### The mean nearest-neighbour distance and Fermi velocity of elemental crystals

Each row of the table is one of 9 elemental crystals, with its mean nearest-neighbour distance and Fermi velocity as obtained from PBE+D2 calculations in Quantum ESPRESSO.

| crystal | structure | mean nearest-neighbour distance (Å) | mean Fermi velocity (×10⁵ m/s) |
|---|---|---|---|
| Ni | fcc | 2.4463 | 3.0 |
| Tc | hcp | 2.6840 | 5.2 |
| Se | C2/m | 2.6635 | 5.8 |
| Ru | hcp | 2.6315 | 6.6 |
| Ag | P6_3/mmc | 2.9172 | 13.5 |
| Sn | fcc | 3.4679 | 14.0 |
| Ag | fcc | 2.9062 | 14.0 |
| Sn | bcc | 3.2953 | 14.3 |
| Se | Pm-3m | 2.7969 | 16.3 |

In this table, a larger mean nearest-neighbour distance mostly goes along with a higher Fermi velocity. One exception is Sn (fcc) compared with Se (Pm-3m): its mean nearest-neighbour distance is larger, 3.4679 Å against 2.7969 Å, but its Fermi velocity of 14.0 ×10⁵ m/s is lower than the 16.3 ×10⁵ m/s of Se (Pm-3m). The two ends of the Fermi velocity column are Se (Pm-3m), whose value of 16.3 ×10⁵ m/s is the highest, and Ni, whose value of 3.0 ×10⁵ m/s is the lowest.